**Table of work function and density of states near the Fermi level for films that contain silicon**

This table gives calculated work function and density of states near the Fermi level for 7 films that contain silicon. The method is WC, and the program is GPAW. The crystal structures had been relaxed with LDA before these calculations.

```
crystal            crystal structure                     film  work function (eV)  DOS within 0.2 eV of the Fermi level (states/eV per atom)
BaSi2(11-20)                       –  10 Å, Ba at the surface                 3.2                                                      0.311
TiSiGe(010)                     Fdd2                   10.7 Å                 4.0                                                      0.647
Ba3Sc2Si10(11-20)                  –  10 Å, Sc at the surface                 4.7                                                      0.498
ZrVSi2(100)                   Pmn2_1                    7.3 Å                 4.0                                                      0.846
MoSiGe(110)                     I4mm                    4.6 Å                 4.3                                                      0.736
Ba3Sr2Si10(11-20)                  –  10 Å, Sr at the surface                 3.6                                                      0.340
ZnSiAsP(11-20)                   R3m                    5.7 Å                 5.3                                                      0.324
```

Sorting by work function leaves the density of states near the Fermi level without a recognisable pattern.